Listed here are 8 crystals of space group P1 with their volume per atom and density. These are calculated values, obtained with MACE-MPA-0 in MACE 0.3.16, not measurements. Unlike the other columns, the mean atomic mass was not calculated but simply taken from the formula.

\begin{tabular}{lrrr}
\hline
crystal & mean atomic mass (u) & volume per atom (Å³) & density (g/cm³) \\
\hline
Na4MgZnSi2O8 & 23 & 13.2 & 2.88 \\
AlInP6O18 & 24 & 13.1 & 3.01 \\
Si14Ge4SnC & 41 & 20.5 & 3.30 \\
Al2Ga4AsP5 & 47 & 21.4 & 3.65 \\
Li2Al2SiGe3O12 & 25 & 10.8 & 3.87 \\
Mg3ZnCd2O6 & 38 & 13.7 & 4.63 \\
BiSbAsPO10 & 43 & 14.2 & 4.98 \\
YScNb2O8 & 37 & 12.0 & 5.17 \\
\hline
\end{tabular}

Broadly, the mean atomic mass follows the volume per atom: a larger volume per atom mostly goes with a higher mean atomic mass. One exception is Na4MgZnSi2O8. Its volume per atom is larger than that of Li2Al2SiGe3O12 (13.2 Å³ against 10.8 Å³), yet its mean atomic mass is lower (23 u against 25 u).